## A table of distance to the site's neighbours and change in volume per atom for point defects in crystals that contain germanium

The table below lists the distance to the site's neighbours and change in volume per atom of 16 point defects in crystals that contain germanium, all calculated with r2SCAN in VASP 6.6.1.

```
crystal     crystal structure                      defect  mean distance to neighbours (Å)  change in volume (%)
GeTe                      R3m                    12.5% Fe                             2.92                 -3.82
SiGe5Sn2                 P3m1   B-doped, cell of 32 atoms                             2.27                 -2.74
Si3Ge                    Cmcm                     16.7% P                             2.37                 -1.55
GeSn2Te2Se               P3m1                      25% Bi                             3.19                 -0.45
Si10GeSn                   Cm   P-doped, cell of 36 atoms                             2.38                 -0.43
SiGe7                   P-4m2   P-doped, cell of 32 atoms                             2.38                 -0.22
Cr3Ge2                  P-6m2  Ga-doped, cell of 30 atoms                             2.35                  0.03
Ge                   P6_3/mmc                    12.5% Ga                             2.47                  0.45
MnGeO3                    R-3  Ga-doped, cell of 40 atoms                             2.17                  0.58
Ti4Si3Ge                 Fmmm                    16.7% Al                             2.77                  0.74
RuGeS                  Pmn2_1                      25% Mn                             2.44                  1.32
Pt2SiGe                  Pmma  Sn-doped, cell of 32 atoms                             2.65                  1.49
CdGeP2                  I-42d                      25% In                             2.57                  1.87
Si7Ge                      Cm                    7.14% Mg                             2.58                  3.69
Co2SiGe                  P2_1                      25% Sb                             2.72                  6.20
Cu2HgGeS4               I-42m                      25% Cd                             2.55                  6.64
```

Set against each other, the distances to the site's neighbours and changes in volume per atom of these crystals scatter without a clear pattern. Similar distances to the site's neighbours, 2.57 Å for CdGeP2 with 25% In and 2.55 Å for Cu2HgGeS4 with 25% Cd, go here with clearly different changes in volume per atom, 1.87 % and 6.64 %. Ga-doped MnGeO3 has the smallest distance to the site's neighbours in the set, 2.17 Å, while that of GeSn2Te2Se with 25% Bi is the largest, at 3.19 Å.